Calculations with LDA in FLEUR MaX-R8.1 were carried out for 13 crystals of the NiAs type. The table lists the resulting Fermi velocity and density of states near the Fermi level. Structural relaxation had been done separately, with PBE. The mean atomic mass column was taken from the formula, not from the calculations.

| crystal | mean Fermi velocity (×10⁵ m/s) | mean atomic mass (u) | DOS within 0.2 eV of the Fermi level (states/eV per atom) |
|---|---|---|---|
| RhBi | 5.9 | 155.9 | 0.67 |
| NiBi | 5.9 | 133.8 | 0.67 |
| PtBi | 8.7 | 202.0 | 0.48 |
| MnBi | 4.7 | 132.0 | 0.57 |
| CrTe | 2.6 | 89.8 | 1.33 |
| HfP | 4.4 | 104.7 | 0.55 |
| TiCu | 1.4 | 55.7 | 1.90 |
| MnAs | 3.0 | 64.9 | 0.82 |
| FeSe | 1.2 | 67.4 | 1.57 |
| CdTe | 4.6 | 120.0 | 0.24 |
| CoIr | 3.1 | 125.6 | 1.47 |
| NiAs | 5.2 | 66.8 | 0.61 |
| MoN | 6.8 | 55.0 | 0.48 |

The Fermi velocity was highest for PtBi (8.7 ×10⁵ m/s) and lowest for FeSe (1.2 ×10⁵ m/s). In most cases, the crystals with the higher density of states near the Fermi level showed the lower Fermi velocity.

Against the tendency, RhBi shows a higher density of states near the Fermi level than HfP (0.67 states/eV per atom vs. 0.55 states/eV per atom), while its Fermi velocity is higher (5.9 ×10⁵ m/s vs. 4.4 ×10⁵ m/s). Another departure from the tendency was recorded for NiBi against CdTe. Although NiBi had the higher density of states near the Fermi level of the two (0.67 states/eV per atom versus 0.24 states/eV per atom), its Fermi velocity was higher than that of CdTe (5.9 ×10⁵ m/s versus 4.6 ×10⁵ m/s). A mean Fermi velocity of 6.3 ×10⁵ m/s was found for the 4 crystals that contain bismuth, compared with 3.6 ×10⁵ m/s for the remainder.